Minimum direct gap and mean nearest-neighbour distance across single layers that contain selenium

The table lists the minimum direct gap and mean nearest-neighbour distance of 9 single layers that contain selenium, calculated with PBEsol in SIESTA.

| crystal | minimum direct gap (eV) | mean nearest-neighbour distance (Å) |
|---|---|---|
| Re3Te2Se2Br | 1.1 | 2.5800 |
| InSbTe2Se | 0.7 | 2.9372 |
| Ge3SnSe2S2 | 1.0 | 2.5206 |
| InSe | 1.7 | 2.6680 |
| GeSb2Te3Se | 0.4 | 2.9207 |
| Bi2Se3 | 1.3 | 2.9072 |
| Ga2Tl2Se3S | 1.1 | 2.5722 |
| Mo3Se5S | 0.6 | 2.4505 |
| Bi4Se5S | 1.3 | 2.8752 |

In this table, minimum direct gap and mean nearest-neighbour distance show no clear relation. The mean nearest-neighbour distance ranges from 2.4505 Å for Mo3Se5S to 2.9372 Å for InSbTe2Se.